### Computed values of shear modulus, elastic constant C33 and volume per atom, crystals that contain nickel

Listed below are the shear modulus, elastic constant C33 and volume per atom of 6 crystals that contain nickel, as calculated with SevenNet-0 in SevenNet. No calculation is involved in the mean atomic mass. It is fixed by the formula.

| crystal | structure | mean atomic mass (u) | shear modulus (GPa) | C33 (GPa) | volume per atom (Å³) |
|---|---|---|---|---|---|
| Ni2CuPt12 | I4/m | 168.1 | 44.2 | 240.1 | 14.911 |
| Ni5Au3 | I4/mmm | 110.5 | 32.2 | 188.0 | 13.707 |
| Al6CoNi2 | I4/mmm | 37.6 | 42.5 | 195.4 | 14.916 |
| Fe2Co3Ni3 | P-4m2 | 58.1 | 48.5 | 205.4 | 11.113 |
| Ni3B | R-3c | 46.7 | 40.0 | 236.7 | 9.983 |
| Al5Ni3CuRh | P4mm | 47.7 | 31.5 | 181.3 | 12.650 |

Ni2CuPt12 has the highest elastic constant C33 of all entries (240.1 GPa), while Al5Ni3CuRh has the lowest (181.3 GPa). Crystals with a higher elastic constant C33 mostly have a higher shear modulus as well. Ni2CuPt12 and Fe2Co3Ni3 go against this tendency. With an elastic constant C33 of 240.1 GPa, Ni2CuPt12 is above Fe2Co3Ni3 (205.4 GPa), while the shear modulus of Ni2CuPt12, 44.2 GPa, is lower than that of Fe2Co3Ni3, 48.5 GPa.